# Comparison of density and lattice parameter a across crystals with the rock-salt structure

Listed below are the density and lattice parameter a of 20 crystals with the rock-salt structure. None of the values is taken from experiment: each was calculated with optB88-vdW, with CP2K used for the runs.

| crystal | density (g/cm³) | a (Å) |
|---|---|---|
| TiN | 5.4 | 4.2507 |
| GaN | 7.0 | 4.2945 |
| TaN | 15.2 | 4.4025 |
| NbC | 7.6 | 4.5077 |
| HfN | 13.8 | 4.5263 |
| InN | 8.1 | 4.7360 |
| YN | 5.8 | 4.9044 |
| AgF | 6.8 | 4.9752 |
| TiSi | 3.8 | 5.1001 |
| SnO | 6.4 | 5.1776 |
| TiAs | 5.8 | 5.2111 |
| MgS | 2.6 | 5.2419 |
| GeSe | 5.4 | 5.7248 |
| LaS | 5.5 | 5.8975 |
| GaTe | 6.1 | 5.9946 |
| SrS | 3.6 | 6.0355 |
| ScBi | 7.6 | 6.0477 |
| LuBi | 10.5 | 6.2414 |
| YBi | 7.8 | 6.3405 |
| LaBi | 7.8 | 6.6787 |

If the crystals are sorted by density, the values of lattice parameter a show no recognisable trend. A mean density of 3.9 g/cm³ is obtained for the 3 crystals that contain sulfur, and one of 7.7 g/cm³ for the rest.